We calculated the volume per atom and density of 21 crystals that contain selenium with PBE. The calculations were run in VASP 6.6.1. The results are in the table. The mean atomic mass is fixed by the formula. The calculations do not change it.

| crystal | structure | volume per atom (Å³) | mean atomic mass (u) | density (g/cm³) |
|---|---|---|---|---|
| B6Se | R-3m | 12.4 | 21 | 2.75 |
| Li3Se2 | P-3m1 | 18.4 | 36 | 3.22 |
| Be2Se | P1 | 15.1 | 32 | 3.56 |
| SiSbSe | Fmm2 | 35.3 | 76 | 3.59 |
| TiPdSe4 | P4mm | 35.6 | 78 | 3.65 |
| ZnBeSe | P1 | 22.9 | 51 | 3.70 |
| ZnBe5Se6 | P3m1 | 18.4 | 49 | 4.39 |
| Sc2SnSe5 | P-3m1 | 28.4 | 75 | 4.41 |
| BeSe2 | Ibam | 20.4 | 56 | 4.53 |
| MgZn2TeSe2 | Cmmm | 25.6 | 73 | 4.77 |
| Cd3Se2S | P6_3mc | 28.6 | 88 | 5.10 |
| Cd4Se3S | I-42m | 28.9 | 90 | 5.16 |
| SiSe3 | Cu3Au type | 20.1 | 66 | 5.48 |
| BSe | P6_3/mmc | 13.3 | 45 | 5.60 |
| InSe5 | P-62m | 23.9 | 85 | 5.91 |
| InSe | R-3m | 27.0 | 97 | 5.97 |
| InSe | Fd-3m | 24.9 | 97 | 6.45 |
| Mo3Se4 | R-3 | 22.1 | 86 | 6.47 |
| AlHgSe2 | P-3m1 | 23.1 | 96 | 6.92 |
| Nb2SnSe | P1 | 21.2 | 96 | 7.52 |
| Pb3Se | Cu3Au type | 29.7 | 175 | 9.81 |

Pb3Se has the highest density in the table, at 9.81 g/cm³. B6Se has the lowest density, at 2.75 g/cm³. In most cases, a higher density goes with a higher mean atomic mass. There may be exceptions. An exception is BSe. Its density is higher than that of TiPdSe4, at 5.60 g/cm³ against 3.65 g/cm³. Its mean atomic mass is lower, though, at 45 u against 78 u. TiPdSe4 is less dense than BSe even with heavier atoms. Its volume per atom is larger. It is 35.6 Å³ for TiPdSe4 and 13.3 Å³ for BSe. BeSe2 and SiSbSe are also an exception. BeSe2 has the higher density (4.53 g/cm³ against 3.59 g/cm³), but its mean atomic mass is lower (56 u against 76 u). SiSbSe has heavier atoms than BeSe2, but it is less dense. The reason is that its atoms take up more room. The volume per atom is 35.3 Å³ for SiSbSe and 20.4 Å³ for BeSe2.